**Change in volume per atom and gap between filled and empty levels of silicon-doped crystals that contain oxygen, calculated values**

Listed in this table are 7 silicon-doped crystals that contain oxygen, together with their change in volume per atom and gap between filled and empty levels. All values were calculated with PBEsol using GPAW.

| crystal | crystal structure | defect | change in volume (%) | gap between filled and empty levels (eV) |
|---|---|---|---|---|
| TiO2 | P4_2/mnm | Si-doped, cell of 24 atoms | -2.949 | 1.790 |
| HfO2 | P2_1/c | Si-doped, cell of 24 atoms | -2.610 | 4.030 |
| GeO2 | P4_2/mnm | Si-doped, cell of 24 atoms | -2.059 | 1.762 |
| GeSnO4 | Cmmm | Si-doped, cell of 24 atoms | -1.926 | 1.204 |
| CdAs2O6 | P-31m | Si-doped, cell of 27 atoms | -1.588 | 0.000 |
| TaBO4 | I4_1/amd | Si-doped, cell of 36 atoms | 3.524 | 0.000 |
| GePbB2O6 | R-3 | Si-doped, cell of 40 atoms | 4.184 | 0.000 |

Taken as a whole, the table shows a smaller gap between filled and empty levels for crystals whose change in volume per atom is larger. Compare Si-doped HfO2 and Si-doped TiO2: the change in volume per atom is larger for Si-doped HfO2 (-2.610 % against -2.949 %), whereas the gap between filled and empty levels of Si-doped HfO2 is larger (4.030 eV against 1.790 eV). This does not follow the tendency.